Films with (110) faces compared by ionisation energy and minimum direct gap

None of the values below were measured. The ionisation energy and minimum direct gap of these 11 films with (110) faces were calculated with MS2 in GPAW. Structural relaxation was done beforehand, with PBE.

| crystal | crystal structure | film | ionisation energy (eV) | minimum direct gap (eV) |
|---|---|---|---|---|
| PbTe(110) | rock salt | 11.6 Å | 4.73 | 0.5 |
| ZnS(110) | zinc blende | 9.6 Å | 6.26 | 2.7 |
| AlAs(110) | zinc blende | 18.2 Å | 5.62 | 1.8 |
| AlCuTe2(110) | I-42d | 10.8 Å | 5.17 | 1.4 |
| AlP(110) | zinc blende | 11.7 Å | 6.05 | 1.9 |
| KCl(110) | CsCl type | 16.3 Å | 5.77 | 4.8 |
| Ga2SbP(110) | Pmn2_1 | 10.7 Å | 5.03 | 1.1 |
| GaAs(110) | zinc blende | 12.2 Å | 5.13 | 1.2 |
| Cs2GeF6(110) | Fm-3m | 6.5 Å | 8.16 | 6.5 |
| LiGaS2(110) | I-42d | 10.0 Å | 6.56 | 3.2 |
| ZrSnSe4(110) | Imma | 5.4 Å | 5.88 | 1.1 |

By and large, the larger the minimum direct gap, the higher the ionisation energy. Not every pair fits. With a minimum direct gap of 1.4 eV, AlCuTe2(110) is ahead of ZrSnSe4(110) at 1.1 eV, but its ionisation energy of 5.17 eV is lower than the 5.88 eV of ZrSnSe4(110). A further case is KCl(110) set beside ZnS(110). Here the larger minimum direct gap belongs to KCl(110), 4.8 eV against 2.7 eV, yet KCl(110) comes out with an ionisation energy of 5.77 eV, which is lower than the 6.26 eV of ZnS(110). Cs2GeF6(110) tops the list for ionisation energy with 8.16 eV, while PbTe(110) comes last with 4.73 eV.